**Table of density of states near the Fermi level and volume per atom for crystals of three elements**

For 9 crystals of three elements we calculated the density of states near the Fermi level and volume per atom with PBE in CP2K, and the results are gathered in the table below. Note on the columns: the mean atomic mass follows from the formula alone and does not depend on the calculations.

```
crystal                DOS within 0.2 eV of the Fermi level (states/eV per atom)  mean atomic mass (u)  volume per atom (Å³)
Al2GaCu2 (P3m1)                                                             0.35                  50.2                15.312
AlCuIr (half-Heusler)                                                       0.47                  94.2                15.457
Nb3V3Mn2 (R3m)                                                              1.07                  67.7                14.358
Ta2Ni3Ru3 (Pmmm)                                                            0.91                 105.1                13.608
TiWO4 (Cmmm)                                                                0.63                  49.3                11.018
ZrTaAl2 (P4/mmm)                                                            0.58                  81.5                18.020
PdPtGe2 (Pmn2_1)                                                            0.28                 111.7                16.946
NbW2Mo (Pm)                                                                 0.43                 139.1                16.463
Hf4ZnPt (C2/m)                                                              0.64                 162.4                19.711
```

Crystals with a larger volume per atom mostly have a higher mean atomic mass as well, although the trend is not strict. Al2GaCu2 and Ta2Ni3Ru3 break the pattern: Al2GaCu2 has the larger volume per atom of the two (15.312 Å³ versus 13.608 Å³), and still its mean atomic mass (50.2 u) is lower than that of Ta2Ni3Ru3 (105.1 u).